## Surface energy and mean nearest-neighbour distance across films that contain cobalt

The table below covers 17 films that contain cobalt and gives the surface energy and mean nearest-neighbour distance of each. SevenNet-0 calculations in SevenNet 0.13.0 supply every value.

| crystal | crystal structure | film | surface energy (J/m²) | mean nearest-neighbour distance (Å) |
|---|---|---|---|---|
| CoSn(10-10) | P6/mmm | 15.1 Å | 1.3 | 2.5736 |
| TiCo(110) | CsCl type | 8.4 Å | 1.4 | 2.5055 |
| ScTaMnCo(110) | P4mm | 4.3 Å | 1.6 | 2.4611 |
| CoNiCu2(100) | I-4m2 | 5.3 Å | 1.7 | 2.4532 |
| CdCo2Si(110) | P4/mmm | 5.9 Å | 1.4 | 2.4381 |
| Co2Rh(10-10) | P-3m1 | 8.9 Å | 1.9 | 2.4318 |
| CoNi2Cu(110) | Pmm2 | 8.0 Å | 1.6 | 2.4274 |
| CoNi(10-10) | R-3m | 5.6 Å | 2.2 | 2.4154 |
| Co3Pd(100) | Imm2 | 6.4 Å | 2.1 | 2.4141 |
| CoPdSi2(100) | P2_1 | 9.2 Å | 0.7 | 2.3654 |
| CoGe(001) | P2_13 | 11.6 Å | 0.9 | 2.3650 |
| FeCoNi(010) | Imm2 | 3.5 Å | 2.0 | 2.3581 |
| CoSi2(111) | fluorite | 9.3 Å | 0.9 | 2.2921 |
| CoNiSi4(001) | C2/m | 12.8 Å | 1.2 | 2.2876 |
| CoNiSiGe(010) | P2_1/m | 6.5 Å | 1.4 | 2.2696 |
| FeCoNi2B2(110) | Fmm2 | 3.6 Å | 2.3 | 1.9769 |
| CoB(100) | Pnma | 10.2 Å | 2.5 | 1.9509 |

In these data, the surface energy does not follow the mean nearest-neighbour distance in any clear way. At 2.5 J/m², the surface energy of CoB(100) is the highest in the table. CoPdSi2(100) sits at the other end with 0.7 J/m². CdCo2Si(110) and CoNi(10-10) match closely in mean nearest-neighbour distance (2.4381 Å against 2.4154 Å) and still differ clearly in surface energy (1.4 J/m² against 2.2 J/m²). Averaged over the 5 crystals that contain silicon, the surface energy comes to 1.1 J/m². The other crystals give a mean of 1.8 J/m².